This table gives 18 crystals that contain scandium with their band gap and formation energy, calculated in VASP 6.6.1 with LDA. The mean atomic mass column comes from the formula, not from the calculations.

```
crystal            mean atomic mass (u)  band gap (eV)  formation energy (eV/atom)
La2ScNb (Pmm2)                      104           0.00                        0.36
ScCd3C (Pm-3m)                       79           0.00                        0.78
Sc3AuN (Pm-3m)                       69           0.00                       -1.35
ScZnGe (P-62m)                       61           0.00                       -0.59
La2ScNbO7 (Ama2)                     48           3.31                       -3.69
ScTaGe2O6 (Fm-3m)                    47           1.68                       -2.32
Sc3In2N5 (I4/mmm)                    43           0.25                       -1.35
Sr2ScNbO6 (Amm2)                     41           1.41                       -3.49
Y2Sc3N5 (R-3m)                       38           0.00                       -2.18
ScGaN2 (C2/m)                        36           1.05                       -1.29
ScAlGaInO6 (Cm)                      35           2.56                       -2.79
Sc3Ga2N5 (I4/mmm)                    34           0.22                       -1.46
Sc4AlInN6 (Cmmm)                     34           0.21                       -1.72
ScAl2InN4 (P3m1)                     34           1.67                       -1.31
ScAlGaN3 (P3m1)                      31           1.22                       -1.38
YScAl2N4 (Pmmm)                      30           0.54                       -1.57
ScVC2 (R-3m)                         30           0.00                       -0.53
YScB2N4 (P2/m)                       26           0.00                       -0.65
```

Crystals that contain oxygen (4 of them) average 2.24 eV in band gap. The others average 0.37 eV. A larger band gap generally goes with a lower formation energy here, though not in every case. One exception: the band gap of ScGaN2 is larger than that of Y2Sc3N5, 1.05 eV against 0.00 eV, yet its formation energy, -1.29 eV/atom, is higher than -2.18 eV/atom.